**Mean nearest-neighbour distance and surface energy computed for films that contain tungsten**

Listed below are 19 films that contain tungsten with their mean nearest-neighbour distance and surface energy, as calculated with EAM in LAMMPS 22 Jul 2025.

| crystal | crystal structure | film | mean nearest-neighbour distance (Å) | surface energy (J/m²) |
|---|---|---|---|---|
| W4Mo(0001) | R-3m | 13.7 Å | 2.69 | 3.339 |
| AgW2(001) | Fmmm | 20.8 Å | 2.74 | 3.074 |
| TaW2Mo2(100) | C2/m | 6.5 Å | 2.69 | 2.924 |
| TaW2(10-10) | CdI2 type | 3.9 Å | 2.66 | 2.883 |
| W2Mo(001) | Fmmm | 6.7 Å | 2.72 | 2.679 |
| TiW4(110) | C2/m | 8.4 Å | 2.70 | 2.659 |
| WMo4(100) | C2/m | 6.5 Å | 2.68 | 2.451 |
| WMo(100) | C2/m | 4.4 Å | 2.69 | 2.362 |
| WMo2(001) | I4/mmm | 9.4 Å | 2.74 | 2.358 |
| Ta8W(100) | I4/mmm | 4.9 Å | 2.78 | 2.354 |
| TiW2(100) | C2/m | 3.9 Å | 2.64 | 2.309 |
| Ta2W3(010) | Fmmm | 4.6 Å | 2.72 | 2.289 |
| CuPt2W(110) | P4/mmm | 7.8 Å | 2.68 | 2.274 |
| TaW(010) | Imma | 9.1 Å | 2.76 | 2.264 |
| WMo3(010) | Cmmm | 4.5 Å | 2.69 | 2.259 |
| TaWMo2(010) | Cmm2 | 9.1 Å | 2.73 | 2.223 |
| TiTaW2(010) | Cmm2 | 6.9 Å | 2.76 | 2.079 |
| Cu5W(10-10) | P6_322 | 7.8 Å | 2.49 | 2.060 |
| Ag2W3(010) | Fmmm | 4.4 Å | 2.73 | 1.762 |

The surface energy of a crystal here gave no useful indication of its mean nearest-neighbour distance. The highest surface energy was calculated for W4Mo(0001), at 3.339 J/m², and the lowest surface energy for Ag2W3(010), at 1.762 J/m².